## Band gaps: crystals that contain gallium

We calculated the band gaps of 17 crystals that contain gallium with DD-RSH-CAM, using the unnamed code. The table collects the results. Structure relaxation was done separately, with r2SCAN. The column with the mean atomic mass needs no calculation. The formula fixes it.

```
crystal,mean atomic mass (u),band gap (eV)
AlGa7N8 (P3m1),39.19,4.04
Al2Ga3As5 (Imm2),63.77,2.00
GaN (wurtzite),41.87,3.70
GaAl3N4 (P6_3mc),25.84,5.77
Mg2GaAgS4 (I-42m),44.31,4.02
NbGaF6 (R-3),34.58,6.81
GaIn3O6 (R3),51.02,4.15
Al2Ga3N5 (Imm2),33.32,4.38
Zn2GaAgS4 (I-42m),54.57,3.28
NbGaO4 (C2/m),37.77,6.55
GaAlN2 (Pmc2_1),31.18,5.09
Al2Ga3Sb5 (Imm2),87.19,1.22
NbGaCl6 (R-3),46.92,2.46
Al2Ga3P5 (Imm2),41.80,2.30
GaSe (Pnnm),74.35,2.16
NbGaBr6 (R-3),80.26,1.37
MgZnGaAgS4 (I-4),49.44,3.69
```

Crystals with a higher mean atomic mass mostly have a smaller band gap. Compare GaIn3O6 and Al2Ga3P5. The mean atomic mass of GaIn3O6 is higher, 51.02 u against 41.80 u, but its band gap is larger: 4.15 eV against 2.30 eV.